Crystals with the rock-salt structure that contain nitrogen: density of states near the Fermi level, lattice parameter a and Fermi velocity

The table gives density of states near the Fermi level, lattice parameter a and Fermi velocity of 6 crystals with the rock-salt structure that contain nitrogen. These are calculated values, obtained with r2SCAN+SOC in the unnamed plane-wave code.

```
crystal	DOS within 0.2 eV of the Fermi level (states/eV per atom)	a (Å)	mean Fermi velocity (×10⁵ m/s)
ZrN	0.324	4.59	10.389
HfN	0.293	4.52	11.004
TaN	0.397	4.40	9.652
WN	0.664	4.33	7.617
TiN	0.406	4.23	7.306
VN	0.829	4.10	4.365
```

In most cases, a larger lattice parameter a goes with a higher Fermi velocity. Compare ZrN and HfN. Lattice parameter a: 4.59 Å and 4.52 Å. Fermi velocity: 10.389 ×10⁵ m/s and 11.004 ×10⁵ m/s. So ZrN has the larger lattice parameter a but the lower Fermi velocity. TiN 4.23 Å, ZrN 4.59 Å, HfN 4.52 Å: one element steps down its group, but the lattice parameter a is not monotonic.